Here I collect 9 crystals with the zinc-blende structure together with their mean nearest-neighbour distance, effective electron mass and effective hole mass. All values come from my own PBEsol calculations in CP2K.

| crystal | mean nearest-neighbour distance (Å) | electron mass (mₑ) | hole mass (mₑ) |
|---|---|---|---|
| InP | 2.5588 | 0.038 | 0.096 |
| AlP | 2.3809 | 0.314 | 0.338 |
| ZnTe | 2.6440 | 0.073 | 0.165 |
| ZnSe | 2.4542 | 0.082 | 0.198 |
| GaP | 2.3632 | 0.314 | 0.194 |
| MgTe | 2.8131 | 0.119 | 0.283 |
| SiC | 1.8909 | 0.279 | 0.494 |
| MgSe | 2.5989 | 0.170 | 0.444 |
| GeC | 1.9972 | 0.316 | 0.341 |

- If we sort the table by mean nearest-neighbour distance, SiC comes at one end with 1.8909 Å and MgTe at the other with 2.8131 Å.
- On the whole, crystals with a larger mean nearest-neighbour distance have a smaller effective electron mass, though the rule is not strict.
- Not every pair fits. For MgTe and InP the mean nearest-neighbour distance is 2.8131 Å and 2.5588 Å, the effective electron mass 0.119 mₑ and 0.038 mₑ, so MgTe has the larger effective electron mass in spite of its larger mean nearest-neighbour distance.
- Along AlP 2.3809 Å, GaP 2.3632 Å, InP 2.5588 Å, as the changing element moves down its group, the mean nearest-neighbour distance shows no steady rise or fall.